The following table contains calculated values of the formation energy and Poisson's ratio for 11 crystals that contain strontium. The calculations were performed in MACE with MACE-MPA-0.

```
crystal	formation energy (eV/atom)	Poisson's ratio
SrCaGe2O6 (Pmma)	-2.3385	0.21
SrSn2PbO6 (Pmm2)	-1.9383	0.25
Ba2SrZr3O9 (P4/mmm)	-3.3711	0.26
KSr2AsCl2 (P-6m2)	-1.7506	0.28
Ba2Sr2Si5Sn3 (Cm)	-0.3679	0.29
Sr3Ti2RuO9 (P-3m1)	-2.8411	0.29
BaSrZrRuO6 (Cm)	-2.5167	0.30
Cs2Sr2Br3Cl3 (P-4m2)	-2.2824	0.30
BaSrRu2O6 (Fm-3m)	-1.8700	0.34
BaSrLaRuO6 (R3)	-2.5109	0.34
SrCaTa2O6 (P4/mmm)	-2.9676	0.35
```

From these data, no systematic connection between formation energy and Poisson's ratio can be identified.

Not every crystal considered here is necessarily one that can be made. Calculations of this kind do not decide that, and some of the crystals exist only on paper.